## A look at degree of spin polarisation near the Fermi level, density of states near the Fermi level and net spin moment per atom across crystals of four elements

Here are 10 crystals of four elements, and for each one we've got the degree of spin polarisation near the Fermi level, density of states near the Fermi level and net spin moment per atom, computed with rSCAN using VASP. The structures themselves were relaxed beforehand with r2SCAN.

```
crystal             degree of spin polarisation (%)  DOS within 0.2 eV of the Fermi level (states/eV per atom)  net moment per atom (μB)
Fe5Co2Ni2Pt (P4mm)                            61.20                                                      0.701                       2.1
Fe5Ni2Pd2Pt (P4mm)                            60.40                                                      0.686                       1.8
CoNi2Ir3Si3 (P3m1)                            21.25                                                      0.482                       0.3
FeNi2Ir3Si3 (P3m1)                            14.57                                                      0.478                       0.4
BaY2FeO6 (R-3)                               100.00                                                      0.467                       0.4
La2AlRuO6 (R-3)                               99.77                                                      0.430                       0.1
ZrCr2MoN4 (P3m1)                              14.17                                                      0.370                       0.7
RbV2SbO6 (I-42m)                             100.00                                                      0.356                       0.2
AlIn2RuO6 (R-3)                               99.46                                                      0.177                       0.1
In2CuGeO6 (P-6m2)                             46.91                                                      0.081                       0.1
```

Roughly speaking, crystals with a higher density of states near the Fermi level tend to have a larger net spin moment per atom too. One exception is CoNi2Ir3Si3 against ZrCr2MoN4: CoNi2Ir3Si3 has the higher density of states near the Fermi level (0.482 states/eV per atom versus 0.370 states/eV per atom), but its net spin moment per atom is smaller, 0.3 μB versus 0.7 μB. The highest density of states near the Fermi level in the table belongs to Fe5Co2Ni2Pt, at 0.701 states/eV per atom, and the lowest to In2CuGeO6, at 0.081 states/eV per atom.